Below are calculated gap between filled and empty levels and maximum atomic spin moment for 13 point defects in crystals that contain silicon. Method: r2SCAN+rVV10, program: unnamed code.

| crystal | crystal structure | defect | gap between filled and empty levels (eV) | max. spin moment of an atom (μB) |
|---|---|---|---|---|
| SiGe | zinc blende | Nb-doped, cell of 54 atoms | 0.00 | 0.68 |
| Tl2HgSiTe4 | I-42m | H interstitial, cell of 33 atoms | 0.00 | 0.16 |
| Zn2SiO4 | I-42d | Zn vacancy, cell of 27 atoms | 0.00 | 0.20 |
| Ni2SiO4 | spinel | Cl-doped, cell of 28 atoms | 0.00 | 1.66 |
| SiGeO4 | Cmmm | Si vacancy, cell of 23 atoms | 0.00 | 0.48 |
| CdAg2SiS4 | Pmn2_1 | Ga-doped, cell of 32 atoms | 0.00 | 0.23 |
| Mg2SiO4 | spinel | In-doped, cell of 56 atoms | 0.05 | 0.22 |
| ZrSiO4 | I4_1/amd | Sb-doped, cell of 36 atoms | 0.08 | 0.13 |
| SiC | P6_3mc | 4.17% Mo | 0.25 | 1.08 |
| BaSi2 | Pnma | Au-doped, cell of 48 atoms | 0.33 | 0.10 |
| Si3N4 | P6_3/m | Mn-doped, cell of 42 atoms | 0.46 | 2.41 |
| Tl2SiF6 | Fm-3m | F vacancy, cell of 35 atoms | 0.78 | 0.06 |
| CuSiO3 | Pmma | 25% Sn | 1.15 | 0.71 |

Gap between filled and empty levels and maximum atomic spin moment don't follow each other in any obvious way here.